## Computed mean nearest-neighbour distance and density for crystals of space group Cm

For this table we took 8 crystals of space group Cm and ran r2SCAN calculations in GPAW to get their mean nearest-neighbour distance and density. The mean atomic mass was simply worked out from each formula and was not part of the calculated results.

| crystal | mean nearest-neighbour distance (Å) | density (g/cm³) | mean atomic mass (u) |
|---|---|---|---|
| Si6Ge5C | 2.191 | 3.932 | 45 |
| Al5GaAs6 | 2.460 | 3.946 | 55 |
| Al5Ni2Cu2Rh | 2.427 | 5.884 | 48 |
| ZnHgS2 | 2.409 | 6.059 | 83 |
| ZnHg3Se2S2 | 2.483 | 7.060 | 111 |
| Al5Ni2CuPtIr | 2.464 | 8.307 | 70 |
| TaNbAsP | 2.559 | 9.458 | 95 |
| W2GeSn3 | 2.786 | 11.972 | 133 |

Looking down the mean nearest-neighbour distance column, W2GeSn3 came out on top with 2.786 Å, while Si6Ge5C was at the other end with 2.191 Å. As a tendency rather than a strict rule, the crystals with the higher densities also had the larger mean nearest-neighbour distances. One exception was ZnHgS2 against Al5GaAs6. ZnHgS2 had the higher density (6.059 g/cm³ against 3.946 g/cm³), yet its mean nearest-neighbour distance was smaller, 2.409 Å against 2.460 Å.